Calculated mean nearest-neighbour distance and formation energy of crystals that contain sulfur

This section reports mean nearest-neighbour distance and formation energy of 10 crystals that contain sulfur, computed with PET-OMat-S+D3(BJ) in UPET 0.3.1. Mean atomic masses in the table are derived from the formulae, not from the calculations.

```
crystal            mean atomic mass (u)  mean nearest-neighbour distance (Å)  formation energy (eV/atom)
HgSnS3 (R-3)                         83                                 2.51                      −0.389
GaIn3Se3S (P3m1)                     85                                 2.59                      −0.518
Hg7Se2S5 (R3m)                      123                                 2.58                      −0.177
ZnCd4Se3S2 (Imm2)                    82                                 2.50                      −0.625
ZnS (P3m1)                           49                                 2.33                      −0.875
GaSbTe2S (R3m)                       96                                 2.77                      −0.203
Sn3Se4S2 (R3)                        82                                 2.66                      −0.428
Y4Sb2S3 (P-43m)                      77                                 2.81                      −1.036
Hg4Te2SeS (Pm)                      146                                 2.66                      −0.106
Zn4TeS3 (P-4m2)                      61                                 2.38                      −0.711
```

The formation energy and the mean atomic mass broadly rise together: a higher formation energy usually comes with a higher mean atomic mass. The tendency does not hold for HgSnS3 compared with GaIn3Se3S. With a higher formation energy (−0.389 eV/atom, against −0.518 eV/atom for GaIn3Se3S), HgSnS3 has a lower mean atomic mass, 83 u against 85 u.